# Data: transverse speed of sound, elastic constant C44 and density of crystals of space group I4/mmm that contain nickel

The following 7 crystals of space group I4/mmm that contain nickel are listed with their transverse speed of sound, elastic constant C44 and density, as calculated in LAMMPS with MEAM.

| crystal | transverse speed of sound (km/s) | C44 (GPa) | density (g/cm³) |
|---|---|---|---|
| Ni2Pd | 2.7 | 103.4 | 10.0 |
| Fe2Ni | 2.7 | 86.4 | 8.1 |
| FeNi2 | 2.9 | 82.5 | 8.5 |
| MnNi4 | 3.0 | 100.7 | 8.6 |
| Ni8W | 3.0 | 141.6 | 10.6 |
| FeCo2Ni2 | 3.1 | 147.7 | 8.6 |
| Co2Ni | 3.1 | 101.8 | 8.9 |

Ni8W has the highest density in the table (10.6 g/cm³), Fe2Ni the lowest (8.1 g/cm³). In most cases, the higher the density, the higher the elastic constant C44. Ni2Pd and FeCo2Ni2 depart from this. The density of Ni2Pd is higher (10.0 g/cm³ against 8.6 g/cm³), but its elastic constant C44 is lower (103.4 GPa against 147.7 GPa). The 3 crystals that contain iron have a mean density of 8.4 g/cm³, the others one of 9.5 g/cm³. The density of FeNi2 (8.5 g/cm³) is close to that of FeCo2Ni2 (8.6 g/cm³). Their elastic constants C44 differ clearly: 82.5 GPa against 147.7 GPa.